The following table gives outward shift of the neighbours and maximum shift of a host atom for 14 point defects in crystals that contain selenium. Each value is a calculated one. The method is PBEsol, and the program is VASP.

```
crystal,crystal structure,defect,mean outward shift of neighbours (Å),max. shift of a host atom (Å)
ZrHfSe2O2,Pmm2,"Hf-on-Zr antisite, cell of 24 atoms",0.0,0.04
Sn4Te3SeS4,Cm,"Se-on-Sn antisite (next to 4 S, 1 Se and 1 Te), cell of 24 atoms",0.0,0.10
Cd3HgSe4,R3m,"Se-on-Hg antisite, cell of 32 atoms",0.0,0.20
SnPbSe2,P4/mmm,"Se vacancy (next to 2 Pb and 4 Sn), cell of 31 atoms",-0.1,0.21
PtSe2,CdI2 type,"Pt-on-Se antisite, cell of 27 atoms",-0.1,0.27
MgZnSe2,P3m1,"Zn vacancy (site 1 of 3), cell of 35 atoms",-0.1,0.29
Sb4Te4SeS,–,"Sb vacancy (site 2 of 4), sheet, cell of 19 atoms",0.1,0.30
Zn6TeSeS4,P3m1,"Zn vacancy (site 4 of 6), cell of 35 atoms",-0.3,0.30
Sn3Pb5Se8,P2/m,"Se vacancy (site 3 of 5), cell of 31 atoms",-0.1,0.35
Cd6TeSe5,R3,"Se vacancy (site 3 of 3), cell of 23 atoms",-0.3,0.73
Zn5HgSe6,Pm,"Se vacancy (site 2 of 6), cell of 23 atoms",-0.2,0.74
Zn3Te2Se,I-4m2,"Se vacancy, cell of 29 atoms",0.0,0.77
In2SeS,Pmn2_1,"In vacancy (next to 1 In and 3 Se), cell of 31 atoms",-0.3,1.25
ZnHgSeS,R3m,"Hg-on-S antisite, cell of 28 atoms",0.2,1.47
```

There is no clear trend between the outward shift of the neighbours and the maximum shift of a host atom among these crystals. We can split the table in two. The 3 crystals that contain mercury average 0.80 Å in maximum shift of a host atom. The others average 0.42 Å. Of all crystals here, the Hg-on-S antisite in ZnHgSeS has the largest maximum shift of a host atom, with 1.47 Å. At the other end is the Hf-on-Zr antisite in ZrHfSe2O2, with 0.04 Å.